In the table, 11 crystals of the CsCl type are listed together with their elastic constant C12, shear modulus, lattice parameter a and longitudinal speed of sound, obtained from SevenNet-0 calculations performed in SevenNet 0.13.0.

```
crystal  C12 (GPa)  shear modulus (GPa)  a (Å)  longitudinal speed of sound (km/s)
BaZn         13.09                 8.31  4.119                                2.44
LiGd         24.91                16.23  3.753                                3.21
LaZn         43.03                13.51  3.759                                3.27
GdCu         53.62                21.07  3.509                                3.35
NiGe        134.09                 4.01  2.950                                4.13
LuIr        138.28                31.24  3.355                                3.45
TiMo        163.75                35.09  3.163                                5.63
AlCo        163.81                74.88  2.855                                6.91
GaIr        195.42                18.63  3.065                                3.91
NbMo        196.39                35.38  3.241                                5.44
TaMo        203.76                42.20  3.235                                4.64
```

The lowest shear modulus was calculated for NiGe, 4.01 GPa, whereas AlCo reaches the highest shear modulus in the set, 74.88 GPa. In general, the elastic constant C12 is higher where the shear modulus is higher. This does not hold for LiGd compared with NiGe. With a higher shear modulus, 16.23 GPa versus 4.01 GPa, LiGd nonetheless has a lower elastic constant C12, 24.91 GPa versus 134.09 GPa. For LuIr and GaIr, the tendency is not followed either. LuIr is found to have the higher shear modulus of the two (31.24 GPa and 18.63 GPa, respectively), whereas the elastic constant C12 calculated for LuIr (138.28 GPa) is lower than that calculated for GaIr (195.42 GPa).